# Crystals of space group Pm-3m: Debye temperature, Young's modulus and bulk modulus

Given below are Debye temperature, Young's modulus and bulk modulus of 11 crystals of space group Pm-3m, as calculated with MACE-MPA-0 using MACE.

| crystal | elastic Debye temperature (K) | Young's modulus (GPa) | bulk modulus (GPa) |
|---|---|---|---|
| TiNb3C4 | 770.4 | 472.8 | 312.4 |
| BaB6 | 782.6 | 294.8 | 167.4 |
| MgCo3C | 522.6 | 205.5 | 166.8 |
| Ti4O | 448.6 | 138.3 | 141.4 |
| MgCd3O4 | 389.4 | 135.9 | 126.9 |
| Ca3AsN | 448.4 | 112.0 | 64.5 |
| Sc3TlB | 329.0 | 103.5 | 61.1 |
| Ba3EuO4 | 301.0 | 99.0 | 69.6 |
| Sr3SnO | 301.3 | 87.4 | 46.4 |
| CaLi2Si | 380.3 | 42.1 | 32.1 |
| Li4I3Br | 202.9 | 32.0 | 20.6 |

At 472.8 GPa, the Young's modulus of TiNb3C4 is the highest in the table. The lowest is that of Li4I3Br, at 32.0 GPa. A tendency is seen: as the Young's modulus rises, the bulk modulus mostly rises with it. Compare Ca3AsN (Young's modulus 112.0 GPa, bulk modulus 64.5 GPa) with Ba3EuO4 (Young's modulus 99.0 GPa, bulk modulus 69.6 GPa). Ca3AsN has the higher Young's modulus, yet the lower bulk modulus.